The volumes per atom of crystals of two elements from calculation

Below are the volumes per atom of 11 crystals of two elements, obtained from PBE calculations in VASP. The column of mean atomic mass is fixed by the composition and does not depend on the calculations.

```
crystal,mean atomic mass (u),volume per atom (Å³)
BeH4 (Im-3m),2.61,4.88
CdH3 (Cu3Au type),28.86,8.50
Be2Au (P6/mmm),71.66,11.57
LaB6 (R-3m),29.11,13.06
AlH7 (Pm-3m),4.25,13.19
LiSi2 (I4/mmm),21.04,14.87
PtP (WC type),113.03,16.43
Ta2Al5 (P2/m),70.97,17.00
NbAs (wurtzite),83.91,21.06
TiAl3 (F-43m),32.20,21.34
MoTe2 (cubic Laves),117.05,24.84
```

Crystals with a larger volume per atom tend to have a higher mean atomic mass as well. LiSi2 is an exception: its volume per atom is larger than that of Be2Au (14.87 Å³ against 11.57 Å³), yet its mean atomic mass is lower (21.04 u against 71.66 u). Splitting the table into the 3 crystals that contain hydrogen and the rest gives a mean volume per atom of 8.86 Å³ for the first group and 17.52 Å³ for the second.